The table lists lattice parameter a, band gap and lattice parameter b for 13 crystals of space group P2/m that contain sulfur. All values were calculated with r2SCAN+D3(BJ) in the unnamed code.

```
crystal     a (Å)  band gap (eV)  b (Å)
TaPtS4      5.663          0.000  3.509
PtSnSe2S2   5.753          0.980  3.699
NbSnS4      5.759          0.000  3.531
HfPtS4      5.783          0.987  3.594
SiSeS       5.835          0.863  3.380
NbPtSe2S2   5.866          0.000  3.563
GeSeS       6.038          0.186  3.507
ZrSeS       6.045          0.735  3.726
Al4Se3S3    6.174          1.041  3.561
Ga4Se3S3    6.259          0.000  3.608
Sb4Se3S3    6.822          0.323  3.952
Sb4Te3S3    6.911          0.000  4.086
Hf3TaSe6S2  8.797          0.000  3.643
```

No clear trend links the band gap to the lattice parameter a here.